The table lists the electron affinity and band gap of 19 films with (001) faces that contain oxygen, calculated with PBE in SIESTA 5.4.2. The geometries used here had been relaxed with PBEsol.

```
crystal          crystal structure                    film  electron affinity (eV)  band gap (eV)
KClO4(001)                    Pnma                  10.9 Å                     1.4          5.781
ZrO2(001)                 P4_2/mnm                   9.7 Å                     2.0          3.782
ZrGeO4(001)                 I4_1/a                   5.3 Å                     3.6          3.600
YNbO4(001)                    P2/c                  13.1 Å                     3.6          3.309
Al2O3(001)                    C2/m                   5.5 Å                     3.5          3.112
BaLa2ZrO6(001)              P2_1/c                   9.0 Å                     1.2          2.786
HfTiO4(001)                   P2_1                  15.2 Å                     1.2          2.741
ZrHfO4(001)                   P2_1                  10.5 Å                     0.9          2.660
La2CdSnO6(001)              P2_1/c                   6.0 Å                     3.1          2.245
AlGaO3(001)                   C2/m                  16.7 Å                     4.7          1.927
MgGeO3(001)                   C2/c                   7.6 Å                     4.5          1.872
TiO2(001)                 I4_1/amd                   4.8 Å                     4.1          1.829
Al4GeO8(001)                  C2/m                   7.6 Å                     4.8          1.786
ZnSnO3(001)                   C2/m                  22.6 Å                     5.8          1.704
TiGeO4(001)                P-42_1m                  11.8 Å                     4.0          1.506
SnSO(001)                    P2_13                  11.5 Å                     5.1          1.008
RuWO4(001)                 P-42_1m                   5.7 Å                     4.7          0.424
Zn3W3Se4O8(001)                  –  7 Å, Se at the surface                     4.5          0.322
AgO(001)                    I4_1/a                  11.5 Å                     5.5          0.252
```

KClO4(001) shows the largest band gap, 5.781 eV, while AgO(001) shows the smallest band gap, 0.252 eV. Across the table, the band gap generally falls as the electron affinity rises. The tendency does not hold for ZrGeO4(001) and ZrHfO4(001). The electron affinity of ZrGeO4(001) is larger, 3.6 eV against 0.9 eV, but its band gap, 3.600 eV, is larger than that of ZrHfO4(001), 2.660 eV.